The table below covers 6 point defects in crystals that contain cadmium and gives the distance to the site's neighbours, substitution energy and maximum gap near the Fermi level of each. PBEsol calculations in VASP supply every value.

| crystal | crystal structure | defect | mean distance to neighbours (Å) | substitution energy (eV) | max. gap near the Fermi level (eV) |
|---|---|---|---|---|---|
| Zn2Cd4Se5S | P3m1 | Mg-doped, cell of 36 atoms | 2.597 | -1.22 | 0.68 |
| Zn3CdTe2Se2 | Pm | Ga-doped, cell of 32 atoms | 2.661 | 1.03 | 0.53 |
| Zn2CdS3 | P3m1 | Al-doped, cell of 24 atoms | 2.285 | 0.10 | 1.65 |
| CdS | wurtzite | In-doped, cell of 36 atoms | 2.544 | 0.78 | 0.98 |
| ZnCd3SeS3 | Pm | Ag-doped, cell of 32 atoms | 2.523 | 2.19 | 0.89 |
| CdSb2O6 | P-31m | As-doped, cell of 27 atoms | 1.868 | 0.70 | 1.54 |

A larger maximum gap near the Fermi level generally goes with a smaller distance to the site's neighbours in this table. Al-doped Zn2CdS3 breaks the pattern relative to As-doped CdSb2O6. Its maximum gap near the Fermi level is larger (1.65 eV against 1.54 eV), while its distance to the site's neighbours is larger (2.285 Å against 1.868 Å). At 2.661 Å, the distance to the site's neighbours of Ga-doped Zn3CdTe2Se2 is the largest in the table. As-doped CdSb2O6 sits at the other end with 1.868 Å.

Each defect energy describes a neutral defect whose atoms come from or go to the pure elements.